### Density of states near the Fermi level and work function across a set of films with (11-20) faces

Below are the density of states near the Fermi level and work function of 14 films with (11-20) faces. All values come from calculations with LDA in Quantum ESPRESSO 7.5.

```
crystal         crystal structure   film  DOS within 0.2 eV of the Fermi level (states/eV per atom)  work function (eV)
LaY(11-20)                WC type  5.3 Å                                                        1.9                 3.1
BaSi2(11-20)               P6/mmm  4.1 Å                                                        0.4                 3.5
TiMoN2(11-20)               P-3m1  9.9 Å                                                        0.5                 3.8
HfTiN2(11-20)               P-6m2  6.0 Å                                                        0.7                 4.0
HfTiC2(11-20)                R-3m  7.8 Å                                                        0.4                 4.1
HfTaN2(11-20)               P-6m2  9.0 Å                                                        0.5                 4.3
TaNbC2(11-20)               P-6m2  7.3 Å                                                        0.5                 4.4
TiClF(11-20)             P6_3/mmc  4.0 Å                                                        1.3                 4.4
Ge3C(11-20)                   R3m  7.1 Å                                                        0.3                 4.5
Al6NiRu(11-20)              P-6m2  8.4 Å                                                        0.3                 4.6
WMo2C3(11-20)               P-6m2  5.8 Å                                                        0.6                 4.7
AgAu2Sn(11-20)              P-6m2  6.2 Å                                                        0.4                 4.7
PdSb(11-20)             NiAs type  6.1 Å                                                        0.6                 4.8
CoIrRu(11-20)                P3m1  5.3 Å                                                        1.4                 5.0
```

Between the density of states near the Fermi level and the work function, no clear relation can be seen in these results. Among these crystals, CoIrRu(11-20) has the largest work function, at 5.0 eV, while LaY(11-20) has the smallest, at 3.1 eV.